# Calculated static permittivity, formation energy, band gap and volume per atom for crystals of space group P2

We calculated the static permittivity, formation energy, band gap and volume per atom of 10 crystals of space group P2 with PBEsol, using the unnamed code. The table collects the results.

```
crystal      static relative permittivity  formation energy (eV/atom)  band gap (eV)  volume per atom (Å³)
TaNbBi2O8                           46.30                       −2.23          2.388                 13.11
Sc2TaNbO8                           25.12                       −3.21          3.724                 11.53
TaNbGa2O8                           24.40                       −2.45          3.242                 10.60
Hf3SnO8                             20.05                       −3.07          3.747                 12.09
TaNbIn2O8                           19.49                       −2.36          3.379                 12.06
LuTa2InO8                           19.04                       −2.84          3.599                 12.21
HfSn3O8                             15.02                       −2.17          2.243                 12.00
Zr2Si3GeO12                          6.34                       −2.79          4.270                 15.04
HfSiO4                               6.06                       −3.03          4.669                 15.45
SiGeO4                               5.54                       −2.25          4.214                 13.17
```

- The band gap ranges from 2.243 eV for HfSn3O8 up to 4.669 eV for HfSiO4.
- Crystals with a larger band gap mostly have a larger volume per atom too.
- Sc2TaNbO8 and TaNbBi2O8 go against this. Sc2TaNbO8 has the larger band gap, 3.724 eV to 2.388 eV, while its volume per atom of 11.53 Å³ is smaller than the 13.11 Å³ of TaNbBi2O8.
- TaNbGa2O8 against HfSn3O8 is another exception. TaNbGa2O8 has the larger band gap, 3.242 eV against 2.243 eV, yet its volume per atom is smaller: 10.60 Å³ against 12.00 Å³.
- Mean band gap: 4.384 eV for the 3 crystals that contain silicon, 3.189 eV for all others.